## Mean nearest-neighbour distance, formation energy and density of crystals that contain titanium

For this exercise we computed the mean nearest-neighbour distance, formation energy and density of 17 crystals that contain titanium with PBEsol, using Quantum ESPRESSO, and collected the results in the following table. The mean atomic mass is included for comparison. It follows from the formula rather than from any calculation.

```
crystal            mean nearest-neighbour distance (Å)  mean atomic mass (u)  formation energy (eV/atom)  density (g/cm³)
Ti4FeCuIr2 (R-3m)                                 2.60                  86.9                       −0.59            10.33
HfTiCu2Ge2 (I4mm)                                 2.55                  83.1                       −0.53             9.25
Ti3IrSi4 (Pm)                                     2.47                  56.0                       −0.71             6.58
Ti3Mo3Si4 (Amm2)                                  2.46                  54.4                       −0.67             6.30
HfTiMoC (P6_3mc)                                  2.33                  83.6                       −0.30             9.45
TiTa3C4 (P4/mmm)                                  2.17                  79.8                       −0.78            12.38
ZrTi2CN2 (P3m1)                                   2.15                  37.8                       −1.58             6.05
Ba2HfTiO6 (P4mm)                                  2.13                  59.7                       −3.35             7.29
BaSr2Ti3O9 (Cmmm)                                 2.11                  40.0                       −3.26             5.51
Ti5C2N3 (R-3m)                                    2.11                  30.5                       −1.56             5.32
Ti2NbN3 (Cmcm)                                    2.10                  38.4                       −1.71             6.56
HfTi6N7 (I4/mmm)                                  2.09                  40.3                       −1.94             6.92
ZrTi6N7 (C2/m)                                    2.09                  34.0                       −1.93             5.84
TiV2MoN4 (P3m1)                                   2.08                  37.7                       −1.25             6.94
HfTiVN3 (I4mm)                                    2.05                  53.2                       −1.67             8.92
Zr3TiO8 (P-43m)                                   2.00                  37.5                       −3.43             5.78
TiVO4 (Pc)                                        1.85                  27.1                       −2.77             4.48
```

The mean nearest-neighbour distance ranges from 1.85 Å for TiVO4 up to 2.60 Å for Ti4FeCuIr2. On the whole, the mean nearest-neighbour distance rises along with the mean atomic mass: where the mean atomic mass is higher, the mean nearest-neighbour distance is usually larger too.

Not every pair follows the trend. Compare HfTiVN3 and Ti5C2N3: the mean atomic mass is 53.2 u for HfTiVN3 and 30.5 u for Ti5C2N3, while the mean nearest-neighbour distance is 2.05 Å and 2.11 Å, so here the mean nearest-neighbour distance is smaller for the crystal whose mean atomic mass is higher. Likewise, the mean nearest-neighbour distance of HfTi6N7, 2.09 Å, is smaller than that of ZrTi2CN2, 2.15 Å, even though the mean atomic mass of HfTi6N7 is higher (40.3 u versus 37.8 u).